Point defects in crystals that contain yttrium: maximum gap near the Fermi level, change in volume per atom, maximum atomic spin moment and distance to the site's neighbours

This section reports maximum gap near the Fermi level, change in volume per atom, maximum atomic spin moment and distance to the site's neighbours of 7 point defects in crystals that contain yttrium, computed with PBEsol in the unnamed plane-wave code.

| crystal | crystal structure | defect | max. gap near the Fermi level (eV) | change in volume (%) | max. spin moment of an atom (μB) | mean distance to neighbours (Å) |
|---|---|---|---|---|---|---|
| Y2Si2O7 | P2_1/m | Ga-doped, cell of 44 atoms | 4.968 | 1.0 | 0.11 | 1.83 |
| YTaO4 | C2/c | 12.5% Mo | 2.628 | -0.1 | 0.51 | 1.88 |
| YScAlInO6 | R3 | Zn-doped, cell of 40 atoms | 3.097 | 1.5 | 0.13 | 2.06 |
| LaYAl2O6 | R32 | Cd-doped, cell of 40 atoms | 4.388 | 4.2 | 0.12 | 2.14 |
| Y6AlInN8 | C2/m | 6.25% C | 0.300 | 1.3 | 0.34 | 2.38 |
| YCd2BiBr2O4 | Pm | 12.5% S | 2.434 | -1.2 | 0.37 | 2.51 |
| Y2O3 | P-3m1 | 5.56% As | 2.338 | 6.7 | 0.37 | 2.69 |

The maximum gap near the Fermi level and the distance to the site's neighbours broadly move in opposite directions: a larger maximum gap near the Fermi level usually comes with a smaller distance to the site's neighbours. Cd-doped LaYAl2O6 and YTaO4 with 12.5% Mo do not follow this tendency. Cd-doped LaYAl2O6 has the larger maximum gap near the Fermi level (4.388 eV against 2.628 eV), but its distance to the site's neighbours (2.14 Å) is larger than that of YTaO4 with 12.5% Mo (1.88 Å). Ga-doped Y2Si2O7 has the largest maximum gap near the Fermi level in this set (4.968 eV). The smallest value is that of Y6AlInN8 with 6.25% C (0.300 eV).